### Crystals of three elements: elastic constant C44, Debye temperature, mean nearest-neighbour distance and elastic constant C12

Calculations with PET-MAD-S 1.6+D3(BJ), carried out in UPET, yielded the elastic constant C44, Debye temperature, mean nearest-neighbour distance and elastic constant C12 of the 13 crystals of three elements shown in the table.

```
crystal           structure  C44 (GPa)  elastic Debye temperature (K)  mean nearest-neighbour distance (Å)  C12 (GPa)
MgPb2Br6              P-31m      21.14                            166                               2.7731       24.2
In4SbAs3              P-43m      30.75                            215                               2.6622       44.1
Ga3In2Sb5             I-4m2      32.09                            220                               2.6882       19.6
Ga3InSb4               P3m1      22.03                            234                               2.6625       31.9
Zn2TeS                 P3m1      23.25                            271                               2.4049       42.7
NaLiSe               P4/nmm      20.86                            317                               2.7018       19.6
LiSbS2                P-3m1      23.63                            324                               2.6968       31.0
Al7Sb4P3                R3m      30.62                            342                               2.4802       39.7
RbCaF3     cubic perovskite      17.76                            359                               2.3988       21.8
TaRuP          half-Heusler      90.32                            363                               2.5216      182.8
AgNbO3                Fd-3m      54.44                            394                               2.1035       90.4
ZrSiSe               P4/nmm      87.92                            415                               2.6806       65.7
Sc4GaN5              I4/mmm     167.97                            854                               2.1676       69.6
```

In most cases, the elastic constant C12 is higher where the elastic constant C44 is higher. The tendency is not followed by Ga3In2Sb5 and Ga3InSb4. Although the elastic constant C44 of Ga3In2Sb5 is higher (32.09 GPa against 22.03 GPa), its elastic constant C12 is lower than that of Ga3InSb4 (19.6 GPa against 31.9 GPa).